The distance to the site's neighbours and change in volume per atom shown here for 12 point defects in crystals that contain sulfur were not measured but calculated, with PBE+D3(BJ) as implemented in the unnamed code.

| crystal | crystal structure | defect | mean distance to neighbours (Å) | change in volume (%) |
|---|---|---|---|---|
| TiSnSeS3 | P3m1 | N-doped, +1.6% biaxial strain in the (0001) plane, cell of 24 atoms | 2.167 | -2.907 |
| TiSnSe3S | Pm | 12.5% Sc | 2.659 | -0.106 |
| NbW2Se2S4 | Cm | 25% Cl | 2.493 | 1.342 |
| GeSeS | P3m1 | 5.56% P | 2.422 | -0.607 |
| WMoS4 | P-3m1 | Bi-doped, cell of 48 atoms | 2.610 | 2.295 |
| WS2 | R3m | 4.17% Sb | 2.727 | 0.942 |
| W2SeS3 | P-3m1 | Sb-doped, cell of 36 atoms | 2.789 | 0.556 |
| ZnIn2S4 | P6_3mc | Fe-doped, cell of 42 atoms | 2.298 | 0.058 |
| HfSn2SeS5 | P3m1 | Cl-doped, cell of 36 atoms | 2.748 | 0.030 |
| Ga3InSe3S | P3m1 | Cd-doped, +2% biaxial strain in the (0001) plane, cell of 32 atoms | 2.608 | -1.629 |
| VWS4 | P-6m2 | 6.25% Br | 2.539 | 1.419 |
| Hf3TeSe4S | P3m1 | Br-doped, cell of 36 atoms | 2.765 | -0.406 |

For these crystals, the change in volume per atom was not a useful guide to the distance to the site's neighbours, as the two showed no clear relation. Of the crystals in the table, Bi-doped WMoS4 had the largest change in volume per atom, at 2.295 %, and N-doped TiSnSeS3 the smallest, at -2.907 %.